The table below lists the minimum direct gap and electron affinity of 11 films that contain oxygen, all calculated at the r2SCAN+D4 level with VASP. Structural relaxation had been carried out in advance with r2SCAN.

\begin{tabular}{lrrrr}
\hline
crystal & crystal structure & film & minimum direct gap (eV) & electron affinity (eV) \\
\hline
LiInSi2O6(001) & C2/c & 7.6 Å & 2.15 & 4.11 \\
Bi2TeO2(101) & I4/mmm & 11.4 Å & 1.08 & 3.29 \\
LaCuSeO(100) & P4/nmm & 4.0 Å & 1.41 & 2.63 \\
Si2N2O(010) & Cmc2\_1 & 11.1 Å & 3.82 & 3.10 \\
Cs2O(11-20) & R-3m & 6.2 Å & 1.11 & 1.21 \\
BaCeO3(001) & Pnma & 12.4 Å & 2.30 & 3.03 \\
Li2SiO3(110) & Cmc2\_1 & 13.7 Å & 5.33 & 2.01 \\
SiO2(0001) & P3\_221 & 7.3 Å & 4.36 & 4.45 \\
MgSb2O6(100) & P4\_2/mnm & 4.7 Å & 2.32 & 6.11 \\
NaHO(010) & P2\_1/m & 6.7 Å & 3.39 & 1.11 \\
MgO(110) & rock salt & 19.3 Å & 2.74 & 2.10 \\
\hline
\end{tabular}

One looks in vain here for a systematic link between the minimum direct gap and the electron affinity. The electron affinity ranges from 1.11 eV for NaHO(010) to 6.11 eV for MgSb2O6(100).